Here are 6 crystals of four elements with their maximum zone-centre phonon frequency without LO shift, minimum optical phonon frequency and effective hole mass. None of these numbers were measured. They come from r2SCAN calculations run in VASP 6.6.1.

```
crystal     structure  max. phonon at Γ, no LO shift (cm⁻¹)  min. optical phonon at Γ (cm⁻¹)  hole mass (mₑ)
CsMg4As2P      P4/mmm                                 325.9                            44.47            1.00
Cs2Mg2SbP        P4mm                                 294.4                            53.18            0.65
YScInN3          I4mm                                 590.8                           117.05            0.40
Al3B2As3P2        R3m                                 743.3                            61.83            0.30
AlCdSbSe          R3m                                 343.2                            44.67            0.21
CaGaSnH          P3m1                                1336.8                           126.32            0.10
```

Sort the crystals by maximum zone-centre phonon frequency without LO shift, and the effective hole mass mostly falls as you go. Not every crystal fits. CsMg4As2P has a higher maximum zone-centre phonon frequency without LO shift than Cs2Mg2SbP, 325.9 cm⁻¹ against 294.4 cm⁻¹. Yet its effective hole mass is larger, 1.00 mₑ against 0.65 mₑ.

At the top for effective hole mass stands CsMg4As2P, with 1.00 mₑ. At the bottom stands CaGaSnH, with 0.10 mₑ. On average, the effective hole mass is 0.65 mₑ for the 3 crystals that contain phosphorus, and 0.24 mₑ for the others.